## Crystals that contain silicon, calculated band gaps

The 12 crystals that contain silicon in the table come with their band gaps. These are WC results from FLEUR. We did not relax the structures again here. They had already been relaxed with HSE06. The mean atomic mass follows directly from each formula.

| crystal | structure | band gap (eV) | mean atomic mass (u) |
|---|---|---|---|
| SiC | P6_3mc | 2.153 | 20.05 |
| Mg2SiGeO6 | C2/m | 3.821 | 24.53 |
| SnSiO4 | P321 | 2.460 | 35.13 |
| SnSiO4 | P6_3 | 3.236 | 35.13 |
| ZrSiGeSnO8 | I-4m2 | 2.955 | 36.55 |
| SiGeSn2O8 | I-4m2 | 1.796 | 38.84 |
| SrGaSiH | P3m1 | 0.378 | 46.61 |
| SiGe | P3m1 | 0.389 | 50.36 |
| SiSn6O8 | F-43m | 1.480 | 57.89 |
| CdCu2SiSe2S2 | Fmm2 | 0.613 | 61.21 |
| RuSi | P2_13 | 0.217 | 64.58 |
| MgCuAgSiSe4 | I-4 | 0.628 | 67.46 |

The largest band gap in the table belongs to Mg2SiGeO6, at 3.821 eV. The smallest belongs to RuSi, at 0.217 eV. Where the mean atomic mass is higher, the band gap is usually smaller. The tendency does not hold for MgCuAgSiSe4 compared with SrGaSiH. MgCuAgSiSe4 has the higher mean atomic mass, 67.46 u against 46.61 u. Its band gap of 0.628 eV is still larger than the 0.378 eV of SrGaSiH.

Expect WC band gaps to be on the small side. Measured values are usually larger.